## Table of mean nearest-neighbour distance and surface energy for films with (0001) faces

The table lists the mean nearest-neighbour distance and surface energy of 12 films with (0001) faces, all calculated with MACE-MPA-0 in MACE 0.3.16.

```json
[
  {"crystal": "Bi(0001)", "crystal structure": "R-3m", "film": "15.5 Å", "mean nearest-neighbour distance (Å)": 3.08, "surface energy (J/m²)": 0.2},
  {"crystal": "Al(0001)", "crystal structure": "P6_3/mmc", "film": "16.4 Å", "mean nearest-neighbour distance (Å)": 2.84, "surface energy (J/m²)": 0.7},
  {"crystal": "AlGaO3(0001)", "crystal structure": "R-3", "film": "8.8 Å", "mean nearest-neighbour distance (Å)": 1.87, "surface energy (J/m²)": 1.0},
  {"crystal": "MgGeO3(0001)", "crystal structure": "R-3", "film": "18.3 Å", "mean nearest-neighbour distance (Å)": 1.92, "surface energy (J/m²)": 1.0},
  {"crystal": "Pt4B(0001)", "crystal structure": "R-3m", "film": "10.5 Å", "mean nearest-neighbour distance (Å)": 2.27, "surface energy (J/m²)": 1.2},
  {"crystal": "TaGe2(0001)", "crystal structure": "P6_222", "film": "11.2 Å", "mean nearest-neighbour distance (Å)": 2.68, "surface energy (J/m²)": 1.5},
  {"crystal": "AlCo2Si2(0001)", "crystal structure": "P-3m1", "film": "13.9 Å", "mean nearest-neighbour distance (Å)": 2.29, "surface energy (J/m²)": 1.7},
  {"crystal": "CoIr2(0001)", "crystal structure": "CdI2 type", "film": "12.7 Å", "mean nearest-neighbour distance (Å)": 2.58, "surface energy (J/m²)": 1.9},
  {"crystal": "NbSi2(0001)", "crystal structure": "P6_222", "film": "11.0 Å", "mean nearest-neighbour distance (Å)": 2.59, "surface energy (J/m²)": 2.0},
  {"crystal": "SiO2(0001)", "crystal structure": "P3_121", "film": "5.4 Å", "mean nearest-neighbour distance (Å)": 1.58, "surface energy (J/m²)": 2.2},
  {"crystal": "CrRe2(0001)", "crystal structure": "P-3m1", "film": "13.1 Å", "mean nearest-neighbour distance (Å)": 2.60, "surface energy (J/m²)": 2.3},
  {"crystal": "Co3W(0001)", "crystal structure": "P6_3/mmc", "film": "8.2 Å", "mean nearest-neighbour distance (Å)": 2.48, "surface energy (J/m²)": 2.6}
]
```

The mean nearest-neighbour distance is largest for Bi(0001) and smallest for SiO2(0001): 3.08 Å against 1.58 Å. Here the mean nearest-neighbour distance gives no clear guide to the surface energy.